### Table of defect formation energy, maximum shift of a host atom and outward shift of the neighbours for point defects in crystals that contain cobalt

Below are 11 point defects in crystals that contain cobalt. For each one the defect formation energy, maximum shift of a host atom and outward shift of the neighbours were calculated with MACE-MPA-0, using MACE 0.3.16.

```
crystal     crystal structure                                                                          defect  defect formation energy (eV)  max. shift of a host atom (Å)  mean outward shift of neighbours (Å)
V2CoNiSi2                 R3m                            Si vacancy (next to 3 Co and 1 Ni), cell of 23 atoms                         3.590                           0.06                                  0.02
AlCoNiRu                F-43m                                             Ni-on-Co antisite, cell of 32 atoms                        -0.282                           0.02                                  0.00
TiTaAl3Co3              P-4m2                                             Al-on-Ti antisite, cell of 32 atoms                         0.145                           0.07                                 -0.01
Fe2Co3                 I4/mmm                                     Co vacancy (14-fold site), cell of 24 atoms                         1.487                           0.09                                 -0.02
ScCoTe                  P-43m                              Te-on-Sc antisite (10-fold site), cell of 24 atoms                        -1.927                           0.03                                 -0.02
AlCo                    P2_13                                             Co-on-Al antisite, cell of 32 atoms                         2.446                           0.08                                 -0.03
CoAgAs4                P2_1/c                                                    Ag vacancy, cell of 23 atoms                        -0.025                           1.17                                 -0.05
Al3FeCo4                Im-3m                                                    Co vacancy, cell of 31 atoms                         1.343                           0.07                                 -0.05
CoAuSi4                  C2/m  Si-on-Au antisite, −0.8% biaxial strain in the (10-10) plane, cell of 24 atoms                         0.502                           0.09                                 -0.06
Al2CoNi3                 P4mm                                      Ni vacancy (site 2 of 3), cell of 23 atoms                         1.206                           0.21                                 -0.12
Mn2Fe2Co                 I4mm                                     Mn vacancy (next to 8 Fe), cell of 24 atoms                         1.710                           0.17                                 -0.15
```

The maximum shift of a host atom ranges from 0.02 Å for the Ni-on-Co antisite in AlCoNiRu to 1.17 Å for the Ag vacancy in CoAgAs4. Sort the crystals by maximum shift of a host atom. The outward shift of the neighbours then mostly falls. So a larger maximum shift of a host atom tends to mean a smaller outward shift of the neighbours. The trend has exceptions. One is the Co vacancy in Fe2Co3. Its maximum shift of a host atom is 0.09 Å, above the 0.07 Å of the Co vacancy in Al3FeCo4. But its outward shift of the neighbours, -0.02 Å, is larger than the -0.05 Å of the Co vacancy in Al3FeCo4.

The defect energies are for neutral defects. Atoms that are added or removed are exchanged with the pure elements.